The distance to the site's neighbours and substitution energy of cadmium-doped crystals

Here we compare 13 cadmium-doped crystals. For each, the table gives the distance to the site's neighbours and substitution energy. These were calculated with r2SCAN+D3(BJ), using the unnamed plane-wave code.

```json
[
  {"crystal": "In3Te4", "crystal structure": "R-3m", "defect": "Cd-doped, cell of 28 atoms", "mean distance to neighbours (Å)": 3.01, "substitution energy (eV)": 0.04},
  {"crystal": "In2Ag", "crystal structure": "I4/mcm", "defect": "Cd-doped, cell of 24 atoms", "mean distance to neighbours (Å)": 2.98, "substitution energy (eV)": 0.26},
  {"crystal": "Al2GaTe3", "crystal structure": "C2/m", "defect": "Cd-doped, cell of 36 atoms", "mean distance to neighbours (Å)": 2.80, "substitution energy (eV)": 0.76},
  {"crystal": "TiSe2", "crystal structure": "CdI2 type", "defect": "Cd-doped, cell of 27 atoms", "mean distance to neighbours (Å)": 2.73, "substitution energy (eV)": 4.03},
  {"crystal": "InSe", "crystal structure": "R3m", "defect": "Cd-doped, cell of 28 atoms", "mean distance to neighbours (Å)": 2.68, "substitution energy (eV)": 0.88},
  {"crystal": "InS", "crystal structure": "Pnnm", "defect": "Cd-doped, cell of 32 atoms", "mean distance to neighbours (Å)": 2.65, "substitution energy (eV)": 1.19},
  {"crystal": "SnS2", "crystal structure": "P6_3mc", "defect": "Cd-doped, cell of 54 atoms", "mean distance to neighbours (Å)": 2.62, "substitution energy (eV)": 2.21},
  {"crystal": "Al4Se3S", "crystal structure": "P3m1", "defect": "Cd-doped, cell of 32 atoms", "mean distance to neighbours (Å)": 2.61, "substitution energy (eV)": 1.51},
  {"crystal": "Al3Ga5Se8", "crystal structure": "P3m1", "defect": "Cd-doped, cell of 64 atoms", "mean distance to neighbours (Å)": 2.60, "substitution energy (eV)": 1.31},
  {"crystal": "Y2O3", "crystal structure": "P-3m1", "defect": "Cd-doped, cell of 45 atoms", "mean distance to neighbours (Å)": 2.52, "substitution energy (eV)": 8.61},
  {"crystal": "Ga2S3", "crystal structure": "P6_1", "defect": "Cd-doped, cell of 30 atoms", "mean distance to neighbours (Å)": 2.52, "substitution energy (eV)": 1.29},
  {"crystal": "ScGaCu2O4", "crystal structure": "P-3m1", "defect": "Cd-doped, cell of 32 atoms", "mean distance to neighbours (Å)": 2.23, "substitution energy (eV)": 2.54},
  {"crystal": "SiC", "crystal structure": "P6_3mc", "defect": "Cd-doped, cell of 48 atoms", "mean distance to neighbours (Å)": 2.16, "substitution energy (eV)": 6.02}
]
```

The distance to the site's neighbours and the substitution energy tend to move in opposite directions. A larger distance to the site's neighbours mostly comes with a lower substitution energy. One exception is Cd-doped TiSe2 against Cd-doped Ga2S3. Cd-doped TiSe2 has the larger distance to the site's neighbours (2.73 Å against 2.52 Å). Yet its substitution energy is higher: 4.03 eV against 1.29 eV. The 4 crystals that contain indium have a mean substitution energy of 0.59 eV. The others have a mean of 3.14 eV.

Two conventions apply. The defects are neutral. Their energies refer to exchange of atoms with the pure elements.